Values of lattice parameter a and minimum optical phonon frequency across crystals of space group Imm2

This table holds the lattice parameter a and minimum optical phonon frequency for 15 crystals of space group Imm2. None of it is measured: the numbers were computed with LDA, using CP2K 2026.2. Keep in mind that the mean atomic mass is fixed by the formula and is not an output of the calculations.

```
crystal     mean atomic mass (u)   a (Å)  min. optical phonon at Γ (cm⁻¹)
AlIn2AsN2                     60  3.6509                            102.8
ZrSi2Ge2C                     51  3.7891                             89.1
Si2Ge2PbC                     70  3.8019                             97.1
Al3AsP2                       36  3.8879                            110.5
In4BAsP4                      67  3.9219                             40.3
AlGa2As3                      65  3.9831                             75.9
Ga3BiAsP                      87  4.0648                             48.3
SnPb2SeS2                    113  4.1222                            -66.7
Ga2InSbAs2                    88  4.1623                             45.5
Al2InSbAs2                    73  4.1697                             53.8
In3As2P                       88  4.2284                             52.6
AlGa4Sb5                      91  4.2968                             46.6
In3BiAsP                     110  4.3596                             31.4
Cd2HgTe2S                    119  4.4351                             22.1
ZnHg2Te3                     142  4.4619                             24.8
```

There is a rough trend in the table: a higher minimum optical phonon frequency mostly comes with a lower mean atomic mass. For In3As2P and In4BAsP4 the rule breaks down. The minimum optical phonon frequency is 52.6 cm⁻¹ for In3As2P and 40.3 cm⁻¹ for In4BAsP4, while the mean atomic mass is 88 u for In3As2P and 67 u for In4BAsP4, so the mean atomic mass of In3As2P is higher. We see the same kind of break with Si2Ge2PbC and AlGa2As3 too. For minimum optical phonon frequency, Si2Ge2PbC has 97.1 cm⁻¹ and AlGa2As3 has 75.9 cm⁻¹, so the minimum optical phonon frequency of Si2Ge2PbC is higher. For mean atomic mass, however, Si2Ge2PbC has 70 u and AlGa2As3 has 65 u, which means the mean atomic mass of Si2Ge2PbC is higher. No crystal in the table has a minimum optical phonon frequency above that of Al3AsP2 (110.5 cm⁻¹) or below that of SnPb2SeS2 (-66.7 cm⁻¹). The 5 crystals that contain aluminium have a mean minimum optical phonon frequency of 77.9 cm⁻¹. The others average 38.4 cm⁻¹.

The table lists imaginary phonon frequencies as negative values. Where one occurs, the structure cannot be taken as stable in the form given.